### Nitrogen-doped crystals that contain oxygen: distance to the site's neighbours and substitution energy

The table holds calculated distance to the site's neighbours and substitution energy. It covers 8 nitrogen-doped crystals that contain oxygen. The method is SevenNet-l3i5, and the program is SevenNet.

```
crystal   crystal structure                     defect  mean distance to neighbours (Å)  substitution energy (eV)
In2O3                  Ia-3  N-doped, cell of 40 atoms                             2.17                      4.10
Mg2SiO4               P-3m1  N-doped, cell of 42 atoms                             1.66                      5.46
MgZn5O6                P3m1  N-doped, cell of 36 atoms                             1.96                      4.16
SrGePbO4         P2_12_12_1  N-doped, cell of 28 atoms                             1.85                      4.65
InCu7O4                P2/m  N-doped, cell of 24 atoms                             1.83                      2.48
Li3PO4               Pmn2_1  N-doped, cell of 32 atoms                             1.66                      5.50
SiO2                     P1  N-doped, cell of 24 atoms                             1.75                      5.37
ZrHf3O8                P2/m  N-doped, cell of 24 atoms                             2.13                      5.35
```

The substitution energies mostly run against the distances to the site's neighbours. A crystal with a larger distance to the site's neighbours usually has a lower substitution energy. N-doped ZrHf3O8 and N-doped InCu7O4 run against this tendency. The distance to the site's neighbours of N-doped ZrHf3O8 is larger, at 2.13 Å against 1.83 Å. Yet its substitution energy is higher, at 5.35 eV against 2.48 eV. N-doped SrGePbO4 and N-doped InCu7O4 are close in distance to the site's neighbours (1.85 Å and 1.83 Å). They are far apart in substitution energy (4.65 eV and 2.48 eV). The substitution energy ranges from 2.48 eV for N-doped InCu7O4 to 5.50 eV for N-doped Li3PO4.

Only neutral defects are included. The reservoir for exchanged atoms is the pure elements.